# Computed formation energy and density of states near the Fermi level of crystals that contain niobium

The table lists the formation energy and density of states near the Fermi level of 14 crystals that contain niobium, which we calculate with optB88-vdW in CP2K 2026.2. We compute the mean atomic mass from the formula rather than from the simulations.

| crystal | structure | mean atomic mass (u) | formation energy (eV/atom) | DOS within 0.2 eV of the Fermi level (states/eV per atom) |
|---|---|---|---|---|
| TaNbN2 | Pmm2 | 75.47 | −1.42 | 0.08 |
| Hf2NbCN2 | Imm2 | 81.65 | −1.57 | 0.31 |
| TiNbAl6 | C2/m | 37.83 | −0.42 | 0.34 |
| Zr2NbMoC4 | R3m | 52.42 | −0.67 | 0.35 |
| Ti2TaNbN4 | Pmm2 | 53.20 | −1.65 | 0.41 |
| NbSi3C4 | P3m1 | 28.15 | −0.06 | 0.42 |
| TaNbCN | P-6m2 | 74.97 | −0.88 | 0.51 |
| NbMoTeSe3 | P3m1 | 92.23 | −0.60 | 0.57 |
| ZrNb2IrSi4 | Pm | 72.70 | −0.42 | 0.58 |
| ZrNb2RuSi4 | Pm | 61.31 | −0.45 | 0.60 |
| NbAu2 | I4/mmm | 162.28 | −0.07 | 0.80 |
| TaNb2C3 | Amm2 | 67.13 | −0.28 | 0.81 |
| NbRh | P4/mmm | 97.91 | −0.42 | 0.86 |
| Ta5Nb | Pmmm | 166.28 | 0.17 | 1.13 |

Among the crystals, Ta5Nb reaches the highest density of states near the Fermi level with 1.13 states/eV per atom, while TaNbN2 shows the lowest density of states near the Fermi level with 0.08 states/eV per atom. Sorting by formation energy, we find that the density of states near the Fermi level mostly rises along with it. TiNbAl6 departs from this tendency. Its formation energy is higher than that of TaNbCN (−0.42 eV/atom against −0.88 eV/atom), but its density of states near the Fermi level is lower (0.34 states/eV per atom against 0.51 states/eV per atom). Grouping the 4 crystals that contain nitrogen gives a mean density of states near the Fermi level of 0.33 states/eV per atom. Outside this group the mean is 0.65 states/eV per atom.